### The minimum direct gap and lattice parameter a of crystals with the rock-salt structure

For 9 crystals with the rock-salt structure I calculated the minimum direct gap and lattice parameter a with PW91, running the calculations in VASP. The results are in the table that follows.

| crystal | minimum direct gap (eV) | a (Å) |
|---|---|---|
| CaTe | 2.6 | 6.388 |
| PbSe | 0.4 | 6.207 |
| PbTe | 0.8 | 6.563 |
| NaF | 6.2 | 4.693 |
| LiF | 8.9 | 4.059 |
| NaBr | 4.1 | 6.020 |
| SrTe | 2.5 | 6.719 |
| BaTe | 2.0 | 7.058 |
| KF | 6.1 | 5.408 |

The largest minimum direct gap in the table belongs to LiF, at 8.9 eV, and the smallest to PbSe, at 0.4 eV. A larger lattice parameter a usually goes with a smaller minimum direct gap here. SrTe and PbSe go against this: with 6.719 Å against 6.207 Å, SrTe has the larger lattice parameter a, while its minimum direct gap (2.5 eV) is larger than that of PbSe (0.4 eV). For LiF 8.9 eV, NaF 6.2 eV, KF 6.1 eV, where one element is replaced by the next heavier member of its group, the minimum direct gap goes down every time.